**Crystals of space group Fm-3m that contain oxygen and their calculated Debye temperature and lattice parameter a**

The table below lists the Debye temperature and lattice parameter a of 11 crystals of space group Fm-3m that contain oxygen, all calculated with SevenNet-0 in SevenNet.

<table>
<tr><th>crystal</th><th>elastic Debye temperature (K)</th><th>a (Å)</th></tr>
<tr><td>Ca6SnPbO2</td><td>296.3</td><td>9.72</td></tr>
<tr><td>TiRuPb2O6</td><td>309.8</td><td>7.96</td></tr>
<tr><td>Ba2TaSnO6</td><td>367.9</td><td>8.51</td></tr>
<tr><td>Ba2LaAsO6</td><td>404.0</td><td>8.49</td></tr>
<tr><td>Ba2ZrTaO6</td><td>430.5</td><td>8.39</td></tr>
<tr><td>Ca6SnO8</td><td>541.6</td><td>9.61</td></tr>
<tr><td>CaTa2O6</td><td>548.2</td><td>7.94</td></tr>
<tr><td>NaLaTi2O6</td><td>630.4</td><td>7.80</td></tr>
<tr><td>CaNb2O6</td><td>641.3</td><td>7.99</td></tr>
<tr><td>Ca2MgSO6</td><td>682.1</td><td>7.47</td></tr>
<tr><td>CaV2O6</td><td>717.5</td><td>7.52</td></tr>
</table>

Crystals with a higher Debye temperature mostly have a smaller lattice parameter a. Ca6SnO8 and TiRuPb2O6 go against the tendency. Although the Debye temperature of Ca6SnO8 is higher (541.6 K versus 309.8 K), its lattice parameter a is larger than that of TiRuPb2O6 (9.61 Å versus 7.96 Å).